For 13 crystals that contain sulfur, the volume per atom and density were calculated with MACE-MPA-0+D3(BJ), using MACE. The results are given in the table below. No calculation was needed for the mean atomic mass, since it follows from the formula. Whether all of these crystals can be made is not something these calculations can tell. Some of them are known only on paper.

```
crystal,structure,mean atomic mass (u),volume per atom (Å³),density (g/cm³)
GaIn3Se2S2,R3m,79.53,27.08,4.9
Sn3Se2S4,Cm,71.37,23.30,5.1
ZnBe3Te3S,R3m,63.41,21.38,4.9
In2CdSe3S,P1,87.29,27.93,5.2
ZnCd4HgS6,Pm,75.66,24.35,5.2
Sn4TeS7,P3m1,68.91,23.57,4.9
BeS,NiAs type,20.54,11.95,2.9
LiGaS2,P-4m2,35.20,18.97,3.1
W4Se7S,P3m1,110.02,20.30,9.0
Ga4Te2SeS,Cm,80.64,26.28,5.1
Al2SeS2,Imm2,39.41,22.20,2.9
H2S,P4_2nm,11.36,14.34,1.3
AlBiS3,P3m1,66.43,23.59,4.7
```

- In most cases, a higher mean atomic mass goes together with a larger volume per atom.
- Compare W4Se7S and AlBiS3: the mean atomic mass is higher for W4Se7S (110.02 u as opposed to 66.43 u), yet the volume per atom of W4Se7S is smaller, at 20.30 Å³ against 23.59 Å³.
- The largest volume per atom in the table belongs to In2CdSe3S (27.93 Å³), and the smallest belongs to BeS (11.95 Å³).